Density and volume per atom for crystals that contain nickel

10 crystals that contain nickel, density and volume per atom. All values calculated with LDA in VASP.

```
crystal     structure  density (g/cm³)  volume per atom (Å³)
Fe2NiPdB4          Pm              8.2                   8.1
MgNi3C          Pm-3m              6.7                  10.5
In2Ni8Se       P4/mmm              9.6                  12.3
Co3Ni2Si10       C2/m              5.1                  12.4
CoNi2Si6         Cmmm              5.1                  12.5
NiCu2Sn            Pm              9.8                  12.9
Ti2NiCu        P2_1/m              7.0                  13.0
Al4CoNi          R-3m              4.3                  14.4
NiPtGe2        Pmn2_1             11.4                  14.6
Ni5CuSn6        P-3m1              9.0                  16.5
```

For these crystals, density and volume per atom are not related in any evident way. The relation used: density = 1.6605 × (mean atomic mass in u) / (volume per atom in Å³), in g/cm³.

The mean volume per atom is 14.1 Å³ among the 3 crystals that contain copper and 12.1 Å³ among the others. Volume per atom: maximum 16.5 Å³ (Ni5CuSn6), minimum 8.1 Å³ (Fe2NiPdB4).

LDA usually gives volumes slightly smaller than measured, and so densities slightly too high.